### Crystals of three elements, calculated density, maximum zone-centre phonon frequency without LO shift, mean nearest-neighbour distance and band gap

The following density, maximum zone-centre phonon frequency without LO shift, mean nearest-neighbour distance and band gap values were obtained from VASP calculations with r2SCAN. The set comprised 11 crystals of three elements.

| crystal | density (g/cm³) | max. phonon at Γ, no LO shift (cm⁻¹) | mean nearest-neighbour distance (Å) | band gap (eV) |
|---|---|---|---|---|
| Cu3PSe4 (P-43m) | 5.4 | 316 | 2.35 | 0.0 |
| BaAsF (Cmcm) | 5.3 | 244 | 2.60 | 0.0 |
| In2PN (P-4m2) | 5.6 | 438 | 2.30 | 0.0 |
| KCdBi (P4/nmm) | 5.9 | 130 | 3.25 | 0.0 |
| Mn3RhN (Pm-3m) | 9.0 | 583 | 2.02 | 0.0 |
| HfTaGe2 (P4/mmm) | 11.2 | 256 | 2.65 | 0.0 |
| Al2BSb3 (I-4m2) | 4.6 | 508 | 2.52 | 0.3 |
| AlAuTe2 (I-42d) | 6.6 | 311 | 2.67 | 0.7 |
| B4PN3 (Amm2) | 3.3 | 1123 | 1.63 | 0.8 |
| Zr2SN2 (P-3m1) | 5.5 | 590 | 2.28 | 0.9 |
| GaIn2P3 (Imm2) | 4.6 | 366 | 2.43 | 1.3 |

The highest maximum zone-centre phonon frequency without LO shift in the table belonged to B4PN3, at 1123 cm⁻¹, and the lowest to KCdBi, at 130 cm⁻¹. In most cases, the crystals with the larger mean nearest-neighbour distance showed the lower maximum zone-centre phonon frequency without LO shift. The trend did not hold for Al2BSb3 compared with Cu3PSe4. Although Al2BSb3 had the larger mean nearest-neighbour distance (2.52 Å versus 2.35 Å), its maximum zone-centre phonon frequency without LO shift (508 cm⁻¹) was higher than that of Cu3PSe4 (316 cm⁻¹). The 4 crystals that contain nitrogen had a mean maximum zone-centre phonon frequency without LO shift of 684 cm⁻¹, the others one of 304 cm⁻¹.